## Computed density, band gap and volume per atom for a set of crystals that contain sodium

The following table collects density, band gap and volume per atom for 12 crystals that contain sodium. These are calculated values, obtained with PBE using VASP.

```
crystal     structure  density (g/cm³)  band gap (eV)  volume per atom (Å³)
NaLiZr4O8       F-43m             4.49           0.00                13.806
NaLiP2F12        R-3m             2.38           7.12                13.950
Ba2NaLiH6       Fm-3m             3.65           2.11                14.135
Na3AuO2          R-3c             4.93           2.18                16.727
NaPd2        P6_3/mmc             7.13           0.00                18.314
NaLiSc2Se4     P4/mmm             4.26           0.00                21.245
BaNaLi4Si2       Pmm2             2.22           0.00                22.868
BaNaLi4Si2     P2_1/m             2.20           0.00                23.082
Na2Al2SiPb       P4mm             3.89           0.00                23.874
Na2ScTe2F        Cmmm             3.88           0.27                26.015
K2NaNb3Se9       P3m1             4.33           0.19                27.873
BaNaP           P-62m             3.66           0.86                28.966
```

Knowing the density of a crystal here tells us little about its volume per atom. Recall that density equals mean atomic mass over volume per atom. Taking the mass in u and the volume in Å³, a factor of 1.6605 turns this ratio into g/cm³.

A similar density does not mean a similar volume per atom. NaLiSc2Se4 (4.26 g/cm³) and K2NaNb3Se9 (4.33 g/cm³) show this, with volumes per atom of 21.245 Å³ and 27.873 Å³. Among the crystals, 6 contain lithium. Their mean volume per atom is 18.181 Å³, against 23.628 Å³ for the other crystals. The volume per atom of BaNaP, 28.966 Å³, is the largest in the table, while that of NaLiZr4O8, 13.806 Å³, is the smallest. It is worth remembering that PBE usually gives band gaps smaller than those found by measurement.